**Mean nearest-neighbour distance, minimum direct gap and density of crystals of space group Pmmn**

The table below lists the mean nearest-neighbour distance, minimum direct gap and density of 11 crystals of space group Pmmn, calculated with rev-vdW-DF2 in VASP 6.6.1. The column for mean atomic mass requires no calculation, since it is determined by the chemical formula.

| crystal | mean nearest-neighbour distance (Å) | mean atomic mass (u) | minimum direct gap (eV) | density (g/cm³) |
|---|---|---|---|---|
| AlBN2 | 1.5563 | 16.45 | 3.71 | 2.880 |
| InBN2 | 1.6205 | 38.41 | 0.56 | 5.621 |
| GaInN2 | 1.9906 | 53.14 | 0.28 | 6.696 |
| AlClO | 2.0156 | 26.14 | 5.92 | 2.909 |
| Sb2O3 | 2.0430 | 58.30 | 1.21 | 5.702 |
| Sn2PbO3 | 2.2240 | 82.10 | 2.13 | 7.264 |
| WMoS4 | 2.4109 | 68.01 | 1.46 | 6.302 |
| GaSBr | 2.4603 | 60.56 | 1.40 | 4.361 |
| WMoSe4 | 2.5417 | 99.28 | 1.13 | 8.017 |
| WMoTe4 | 2.7327 | 131.70 | 0.83 | 8.602 |
| BiSBr | 2.8494 | 106.98 | 1.46 | 5.814 |

As a rule, though not without exceptions, a higher mean atomic mass is accompanied by a larger mean nearest-neighbour distance. Against this tendency, Sn2PbO3 has a higher mean atomic mass than GaSBr (82.10 u and 60.56 u) but a smaller mean nearest-neighbour distance (2.2240 Å and 2.4603 Å). The series WMoS4 2.4109 Å, WMoSe4 2.5417 Å, WMoTe4 2.7327 Å replaces one element by successive members further down the same group. The mean nearest-neighbour distance increases with every step.